# Computed minimum direct gaps for crystals that contain oxygen

Using r2SCAN in VASP, we calculated the minimum direct gaps of 10 crystals that contain oxygen, and the results are collected in the table below. The structures used here come from an earlier relaxation with PBEsol, a different method from the one used for the values. The mean atomic mass is given by the formula of each crystal, not by the calculations.

\begin{tabular}{lrr}
\hline
crystal & minimum direct gap (eV) & mean atomic mass (u) \\
\hline
YCuO2 (R-3m) & 2.98 & 46.11 \\
CaHfO3 (cubic perovskite) & 4.64 & 53.31 \\
ScInO3 (R3c) & 3.48 & 41.55 \\
Ca2TiSnO6 (Amm2) & 3.98 & 34.27 \\
LaYCO (R3m) & 0.20 & 63.96 \\
LiZr2BiO6 (R3) & 3.53 & 49.44 \\
Sc2AlBiO6 (R3) & 2.93 & 42.19 \\
Ta2O5 (C2/c) & 3.79 & 63.13 \\
BaCaZr2O6 (Amm2) & 4.28 & 45.59 \\
YNbO4 (P-4m2) & 2.49 & 40.97 \\
\hline
\end{tabular}

In this table, the mean atomic mass does not rise or fall in any consistent way with the minimum direct gap.